**Computed volume per atom and band gap for crystals that contain magnesium**

Each row of the table is one of 11 crystals that contain magnesium, and the columns give the volume per atom and band gap. These values were obtained by calculation with PBEsol in VASP. Band gaps calculated with PBEsol are usually smaller than measured ones.

| crystal | structure | volume per atom (Å³) | band gap (eV) |
|---|---|---|---|
| Mg2TaO3 | P-3m1 | 9.7 | 0.00 |
| Mg2HgPt | P6_3/mmc | 19.4 | 0.00 |
| MgAl3 | P6_3/mmc | 17.6 | 0.00 |
| Y2MgCdNi | Cmmm | 22.5 | 0.00 |
| MgAg2GeTe4 | I-4 | 31.0 | 0.22 |
| Mg6SbAs3 | Cm | 22.2 | 0.59 |
| MgZn3O4 | R3m | 11.9 | 0.99 |
| CaMg2CdI2N2 | Cmm2 | 24.3 | 1.06 |
| Mg3HgSe2S2 | Amm2 | 24.9 | 1.31 |
| MgSiP2 | Pna2_1 | 20.8 | 1.73 |
| MgHfAl2O6 | Imm2 | 9.5 | 3.93 |

Plotting volume per atom against band gap for these crystals would give no clear trend. If we take only the crystals that contain oxygen, there are 3 of them, and their mean volume per atom is 10.4 Å³. The remaining ones come to 22.8 Å³.